**Formation energy and band gap across crystals that contain chlorine**

For 7 crystals that contain chlorine the formation energy and band gap were computed with PBEsol, using ABINIT, and the results are listed below. The average atomic mass is just a consequence of the composition, so it is not an output of the calculations.

```
crystal             mean atomic mass (u)  formation energy (eV/atom)  band gap (eV)
PbSbCl (P3m1)                     121.47                      -0.077          0.000
RbBr2Cl (P4/mmm)                   70.18                      -1.109          1.563
Rb2ScTlCl6 (Fm-3m)                 63.30                      -1.894          3.214
CsRbSnCl6 (R-3m)                   61.09                      -1.585          2.489
KAgCl2 (Cm)                        54.47                      -1.111          1.978
MgZnAsCl (P3m1)                    50.01                      -0.489          0.000
NaCl (rock salt)                   29.22                      -1.857          5.019
```

On the whole, the formation energy goes down as the band gap goes up: where the band gap is larger, the formation energy is usually lower. NaCl goes against this. Its band gap is larger than that of Rb2ScTlCl6 (5.019 eV against 3.214 eV), yet its formation energy is higher (-1.857 eV/atom against -1.894 eV/atom).